Crystals of space group C2/m that contain tellurium and their computed band gaps

Below are band gaps of 6 crystals of space group C2/m that contain tellurium. They come from LDA calculations run in CP2K 2026.2. Before these calculations, the structures had been relaxed with PBEsol. Unlike the other columns, the mean atomic mass follows from the formula and was not calculated.

| crystal | mean atomic mass (u) | band gap (eV) |
|---|---|---|
| CdPb5Te6 | 159.50 | 0.163 |
| Tl2SnPbTe4 | 155.63 | 0.000 |
| Pb5Te2Se3 | 152.81 | 0.333 |
| Pb6Te3Se2S | 151.33 | 0.399 |
| Pb7Te2S5 | 133.28 | 0.225 |
| K3La2YTe6 | 104.13 | 1.258 |

Crystals with a higher mean atomic mass mostly have a smaller band gap. One exception involves CdPb5Te6 and Tl2SnPbTe4. Of the two, CdPb5Te6 has the higher mean atomic mass, 159.50 u to 155.63 u. Its band gap, at 0.163 eV, is larger than the 0.000 eV of Tl2SnPbTe4. Of all entries, K3La2YTe6 has the largest band gap (1.258 eV). Tl2SnPbTe4 has the smallest (0.000 eV).